**Crystals that contain tantalum and their maximum zone-centre phonon frequency without LO shift, mean nearest-neighbour distance and minimum optical phonon frequency**

For 12 crystals that contain tantalum, we calculated the maximum zone-centre phonon frequency without LO shift, mean nearest-neighbour distance and minimum optical phonon frequency with PET-OMat-S as implemented in UPET.

| crystal | structure | max. phonon at Γ, no LO shift (cm⁻¹) | mean nearest-neighbour distance (Å) | min. optical phonon at Γ (cm⁻¹) |
|---|---|---|---|---|
| TiTaSiGe | Pmmm | 354.1 | 2.60 | −35.4 |
| Ta2WSi3 | Cmcm | 436.4 | 2.52 | −59.9 |
| TaAlSe2O2 | Cmmm | 569.1 | 2.20 | −165.2 |
| HfTaSiC | R3m | 626.8 | 2.34 | 112.2 |
| TiTa3C2 | P3m1 | 629.3 | 2.18 | 55.3 |
| Ta2NbRuN4 | Pmm2 | 634.6 | 2.16 | −188.8 |
| ZrTaNbVC4 | R3m | 660.8 | 2.21 | 98.8 |
| Ti4TaC5 | R-3m | 695.8 | 2.18 | 102.9 |
| TaW2CN2 | P3m1 | 700.7 | 2.19 | 99.2 |
| Ta5C6 | P6_3/mcm | 732.4 | 2.20 | 89.7 |
| Ta2O5 | C2/m | 972.8 | 1.89 | 91.3 |
| TaSbO5 | I4mm | 985.8 | 1.91 | −146.1 |

A higher maximum zone-centre phonon frequency without LO shift generally goes with a smaller mean nearest-neighbour distance, although not in every case. A departure from this pattern appears for Ta5C6 and Ta2NbRuN4. The maximum zone-centre phonon frequency without LO shift is higher for Ta5C6 (732.4 cm⁻¹) than for Ta2NbRuN4 (634.6 cm⁻¹), yet the mean nearest-neighbour distance is larger for Ta5C6 (2.20 Å) than for Ta2NbRuN4 (2.16 Å). Negative entries in the table denote imaginary phonon frequencies. An imaginary frequency shows that the structure is not stable in this form.